## Table of volume per atom, minimum direct gap and formation energy: crystals of space group C222

For each of 9 crystals of space group C222, the table lists the volume per atom, minimum direct gap and formation energy. These are computed values, obtained with WC as implemented in SIESTA 5.4.2.

```
crystal    volume per atom (Å³)  minimum direct gap (eV)  formation energy (eV/atom)
In6AsP5                   26.36                    0.372                       -0.20
Ga6AsP5                   20.97                    1.455                       -0.38
Al6AsP5                   21.18                    1.414                       -0.57
GeC2O6                    10.58                    3.890                       -0.90
Zr2HfGeS8                 23.44                    0.290                       -1.17
Si2GeO6                   14.66                    4.401                       -2.25
Ti2GeO6                   18.90                    3.733                       -2.54
HfTi3O8                   12.00                    2.223                       -3.32
Zr3HfO8                   14.18                    3.898                       -3.58
```

As a rule, the volume per atom is smaller where the minimum direct gap is larger, though the rule is not strict. One exception is Si2GeO6. Its minimum direct gap is larger than that of GeC2O6 (4.401 eV against 3.890 eV), and still its volume per atom, at 14.66 Å³, is larger than that of GeC2O6, at 10.58 Å³. The series Al6AsP5 21.18 Å³, Ga6AsP5 20.97 Å³, In6AsP5 26.36 Å³ replaces one element by the next heavier member of its group each time. The volume per atom goes up at some steps and down at others.